Calculated with PBEsol+D3 in SIESTA: elastic constant C11, bulk modulus and elastic constant C13 of 13 crystals that contain magnesium.

```
crystal            C11 (GPa)  bulk modulus (GPa)  C13 (GPa)
MgI2 (CdI2 type)        56.2                21.6        8.9
MgBr2 (CdI2 type)       68.0                26.2       11.3
MgCl2 (CdI2 type)       75.3                26.2       10.4
MgTe (wurtzite)         55.0                38.9       29.4
MgZnSe2 (R3m)           87.8                58.6       40.9
MgCdS2 (R3m)            91.6                62.4       45.6
MgZnSe2 (P3m1)          83.7                63.2       47.8
MgBe2As2 (P-3m1)       146.6                69.0       24.1
Mg3H4O5 (P-3m1)        197.1                82.2       20.7
MgBe2P2 (P-3m1)        217.1               102.4       43.8
MgGeN2 (P3m1)          239.2               132.2       60.9
MgGaInO4 (R3m)         231.5               154.2      106.0
MgBe2N2 (P-3m1)        454.5               201.4       79.0
```

The bulk modulus ranges from 21.6 GPa for MgI2 to 201.4 GPa for MgBe2N2. Bulk modulus and elastic constant C11 tend to rise together. A higher bulk modulus usually comes with a higher elastic constant C11. MgTe and MgBr2 go against this. MgTe has the higher bulk modulus (38.9 GPa against 26.2 GPa), yet its elastic constant C11 is lower: 55.0 GPa against 68.0 GPa.